Calculations with PBE0@PBE in GPAW 26.7.0 give the band gaps for the 14 crystals that contain germanium in the table below. The crystal structures used here had been relaxed beforehand with r2SCAN. Unlike the other columns, the mean atomic mass needs no calculation of this kind, since the formula alone fixes it.

```
crystal             band gap (eV)  mean atomic mass (u)
SiGeO4 (P1)                  7.12                    27
SiGe (zinc blende)           1.70                    50
SiGeO4 (Pmma)                6.83                    27
GeSnO4 (P321)                4.76                    43
Ge2Sn6Te2Se5S (Pm)           1.83                    96
GeO2 (P3_221)                6.14                    35
Ge3N4 (I-43d)                4.05                    39
GeSnSeS (R3m)                0.86                    76
Ag2GeS3 (Cmc2_1)             2.37                    64
Si2GeSn3N8 (Pm)              3.25                    43
CaGeN2 (R-3m)                2.56                    35
Zn4SiGe3N8 (P1)              4.12                    39
Ge2SnO6 (C222)               5.18                    40
SiGeO4 (Cmmm)                6.01                    27
```

Of all the crystals in the table, SiGeO4 (P1) has the largest band gap, 7.12 eV, and GeSnSeS the smallest, 0.86 eV. In most of the table, the band gap falls as the mean atomic mass rises, so that a higher mean atomic mass tends to come with a smaller band gap. GeSnO4 and CaGeN2 go against the tendency. Although the mean atomic mass of GeSnO4 is higher (43 u versus 35 u), its band gap is larger than that of CaGeN2 (4.76 eV versus 2.56 eV).